# Outward shift of the neighbours, maximum gap near the Fermi level and maximum shift of a host atom of point defects in crystals that contain silicon

For this report, 8 point defects in crystals that contain silicon were studied. Their outward shift of the neighbours, maximum gap near the Fermi level and maximum shift of a host atom, as calculated with PBE in VASP, are shown in the table.

```json
[
  {"crystal": "Ga2SiO5", "crystal structure": "Pnma", "defect": "O vacancy (site 2 of 4), cell of 31 atoms", "mean outward shift of neighbours (Å)": -0.348, "max. gap near the Fermi level (eV)": 3.07, "max. shift of a host atom (Å)": 0.507},
  {"crystal": "SiC", "crystal structure": "P3m1", "defect": "C-on-Si antisite (site 1 of 5), cell of 40 atoms", "mean outward shift of neighbours (Å)": -0.184, "max. gap near the Fermi level (eV)": 1.74, "max. shift of a host atom (Å)": 0.212},
  {"crystal": "SiGe5N8", "crystal structure": "Pm", "defect": "N vacancy (site 5 of 8), cell of 27 atoms", "mean outward shift of neighbours (Å)": -0.108, "max. gap near the Fermi level (eV)": 0.44, "max. shift of a host atom (Å)": 0.143},
  {"crystal": "K6Si2O7", "crystal structure": "P2_1/c", "defect": "O vacancy (site 2 of 4), cell of 29 atoms", "mean outward shift of neighbours (Å)": -0.098, "max. gap near the Fermi level (eV)": 2.15, "max. shift of a host atom (Å)": 0.145},
  {"crystal": "Hf2TiSiO8", "crystal structure": "Cmm2", "defect": "O vacancy (site 3 of 4), cell of 23 atoms", "mean outward shift of neighbours (Å)": 0.058, "max. gap near the Fermi level (eV)": 2.37, "max. shift of a host atom (Å)": 0.233},
  {"crystal": "Ge2SiN4", "crystal structure": "I-42d", "defect": "Si vacancy, cell of 27 atoms", "mean outward shift of neighbours (Å)": 0.079, "max. gap near the Fermi level (eV)": 1.48, "max. shift of a host atom (Å)": 0.135},
  {"crystal": "HfTiSi2O8", "crystal structure": "Cmmm", "defect": "O vacancy (next to 1 Hf, 1 O and 2 Si), cell of 23 atoms", "mean outward shift of neighbours (Å)": 0.170, "max. gap near the Fermi level (eV)": 1.73, "max. shift of a host atom (Å)": 0.392},
  {"crystal": "Zn2SiO4", "crystal structure": "I-42d", "defect": "Zn-on-Si antisite, cell of 28 atoms", "mean outward shift of neighbours (Å)": 0.253, "max. gap near the Fermi level (eV)": 2.28, "max. shift of a host atom (Å)": 0.254}
]
```

The largest maximum gap near the Fermi level is found for the O vacancy in Ga2SiO5 and the smallest for the N vacancy in SiGe5N8, with values of 3.07 eV and 0.44 eV. When the crystals are compared, those with a larger maximum shift of a host atom usually also show a larger maximum gap near the Fermi level, though there may be exceptions. An exception is the O vacancy in HfTiSi2O8: its maximum shift of a host atom is larger than that of the O vacancy in K6Si2O7 (0.392 Å against 0.145 Å), yet its maximum gap near the Fermi level is smaller (1.73 eV against 2.15 eV). The 5 crystals that contain oxygen have a mean maximum gap near the Fermi level of 2.32 eV, while the others have a mean maximum gap near the Fermi level of 1.22 eV.